Comparing crystals of space group Fmmm that contain selenium by band gap and lattice parameter a

In this example, VASP and PBEsol were used to calculate the band gap and lattice parameter a for 9 crystals of space group Fmmm that contain selenium, and the results are collected in the table below.

```
crystal         band gap (eV)  a (Å)
GaTlSeS                  0.35   6.29
GaInTeSe                 0.00   6.51
Pd2SeO                   0.00   6.51
Cd2Sn5PbTe6Se2           0.00   8.72
Rb2Pt3Se4                0.94   6.57
Cd2SnPb5Te6Se2           0.00   8.82
Mg2SeS                   2.04   7.51
GaTlTeSe                 0.22   6.60
BaTeSe                   0.32   8.81
```

A first guess might be that lattice parameter a and band gap go together, but in this table they show no clear relation. Looking down the column, Cd2SnPb5Te6Se2 has the largest lattice parameter a in the table (8.82 Å), while GaTlSeS has the smallest (6.29 Å).